The volume per atom and density of crystals that contain sulfur from calculation

The table lists the volume per atom and density of 9 crystals that contain sulfur, calculated with AM05 in VASP. Unlike the other columns, the mean atomic mass comes from the formula, not from the calculations.

| crystal | structure | volume per atom (Å³) | density (g/cm³) | mean atomic mass (u) |
|---|---|---|---|---|
| PbS | Cmcm | 25.8 | 7.70 | 119.6 |
| HgS | zinc blende | 25.8 | 7.50 | 116.3 |
| LaS | rock salt | 24.5 | 5.80 | 85.5 |
| BaS | rock salt | 32.7 | 4.30 | 84.7 |
| CdS | wurtzite | 25.1 | 4.78 | 72.2 |
| ZrS | rock salt | 17.2 | 5.96 | 61.6 |
| ZnS | P6_3mc | 19.4 | 4.17 | 48.7 |
| ZnS | wurtzite | 19.4 | 4.17 | 48.7 |
| VS2 | CdI2 type | 17.0 | 3.74 | 38.4 |

Ordered by density, the crystals fall roughly into the same order of mean atomic mass. The trend does not hold for ZrS relative to BaS. The density is higher for ZrS (5.96 g/cm³) than for BaS (4.30 g/cm³), while the mean atomic mass is lower for ZrS (61.6 u) than for BaS (84.7 u).

BaS has the heavier atoms, yet its density is below that of ZrS. The cause is the volume per atom, 32.7 Å³ against 17.2 Å³, which enters the density as the denominator under the mean atomic mass. At the top of the density scale stands PbS with 7.70 g/cm³, at the bottom VS2 with 3.74 g/cm³.